A comparison of effective hole mass and band gap across crystals that contain sodium

For 6 crystals that contain sodium, the effective hole mass and band gap were calculated with PBE using Quantum ESPRESSO, and the results are gathered in the following table. Before these calculations were carried out, the crystal structures had been relaxed with a different method, PBEsol. The mean atomic mass requires no calculation, since it is fixed by the chemical formula alone.

```
crystal	mean atomic mass (u)	hole mass (mₑ)	band gap (eV)
Na4IBr3O12 (R3)	32.5	4.250	4.20
NaLiAl2O4 (C222_1)	18.5	2.701	4.20
Na2IBrO6 (P2_1)	34.9	2.495	3.94
NaLiAl2S4 (C222_1)	26.5	1.120	3.55
NaLiAl2Se4 (C222_1)	50.0	0.879	2.62
NaLiSe2 (P6_3/mmc)	47.0	0.665	0.39
```

A steady decline in the band gap is found along NaLiAl2O4 4.20 eV, NaLiAl2S4 3.55 eV, NaLiAl2Se4 2.62 eV, where one element is exchanged for the next one down its group. As a rough tendency, rather than a strict rule, the effective hole mass is larger for those crystals whose band gap is larger. Averaging the band gap separately gives 4.11 eV for the 3 crystals that contain oxygen and 2.19 eV for the rest of the table.